Entries: 14 sheets that contain selenium. For each, effective electron mass, energy above the bulk and mean nearest-neighbour distance as calculated with r2SCAN+D3(BJ) (VASP 6.6.1).

```
crystal,form,electron mass (mₑ),energy above the bulk (J/m²),mean nearest-neighbour distance (Å)
Bi2Te2Se,3 layers,0.1,0.31,3.0514
BiSb3Te4Se2,single layer,0.1,0.32,2.9680
GaIn3Se3S,2 layers,0.2,0.26,2.5364
AlIn2Se3,2 layers,0.2,0.25,2.4926
In6TeSe2S3,2 layers,0.2,0.26,2.5827
ZrPtSe2S2,2 layers,0.4,0.41,2.4779
W2TeSe2S,2 layers,0.4,0.49,2.5013
Ga2SeS,3 layers,0.4,0.27,2.3927
HfPtSe2S2,2 layers,0.4,0.40,2.4707
WMo2Se3S3,single layer,0.5,0.43,2.4388
Mo4Se5S3,2 layers,0.5,0.44,2.4519
PtSnSe2S2,3 layers,0.6,0.35,2.4664
GeAsSe,single layer,0.6,0.30,2.3903
TiPt2Se4S2,single layer,0.9,0.41,2.4365
```

Crystals with a larger mean nearest-neighbour distance mostly have a smaller effective electron mass. Counterexample: mean nearest-neighbour distance of PtSnSe2S2 is larger than that of Ga2SeS (2.4664 Å, 2.3927 Å), yet the effective electron mass of PtSnSe2S2 is larger (0.6 mₑ, 0.4 mₑ). Range of mean nearest-neighbour distance: from 2.3903 Å for GeAsSe to 3.0514 Å for Bi2Te2Se.